The data set covers 9 crystals that contain ruthenium. For each crystal it gives density of states near the Fermi level and mean nearest-neighbour distance, calculated with vdW-DF using SIESTA 5.4.2.

| crystal | DOS within 0.2 eV of the Fermi level (states/eV per atom) | mean nearest-neighbour distance (Å) |
|---|---|---|
| RuWO5 (Amm2) | 0.3 | 1.910 |
| Sr2TiRuO6 (I4/m) | 0.3 | 2.131 |
| Sr2NbRuO6 (I4/m) | 0.4 | 2.152 |
| Sr2HfRuO6 (I4/m) | 0.3 | 2.165 |
| Sr2ZrRuO6 (I4/m) | 0.3 | 2.166 |
| Ti2Cu3RuW2 (I4mm) | 0.9 | 2.622 |
| TiNbAl2Ru4 (P4/mmm) | 0.7 | 2.686 |
| IrRu (R-3m) | 1.0 | 2.744 |
| TaRuW2 (F-43m) | 0.8 | 2.778 |

The mean nearest-neighbour distance ranges from 1.910 Å for RuWO5 to 2.778 Å for TaRuW2. A higher density of states near the Fermi level tends to go with a larger mean nearest-neighbour distance.

Compare Sr2NbRuO6 with Sr2ZrRuO6. The density of states near the Fermi level of Sr2NbRuO6, 0.4 states/eV per atom, is higher than the 0.3 states/eV per atom of Sr2ZrRuO6. The mean nearest-neighbour distance of Sr2NbRuO6, 2.152 Å, is smaller than the 2.166 Å of Sr2ZrRuO6. This goes against the tendency. The series Sr2TiRuO6 2.131 Å, Sr2ZrRuO6 2.166 Å, Sr2HfRuO6 2.165 Å replaces one element by the next one down its group. The mean nearest-neighbour distance does not follow a single direction.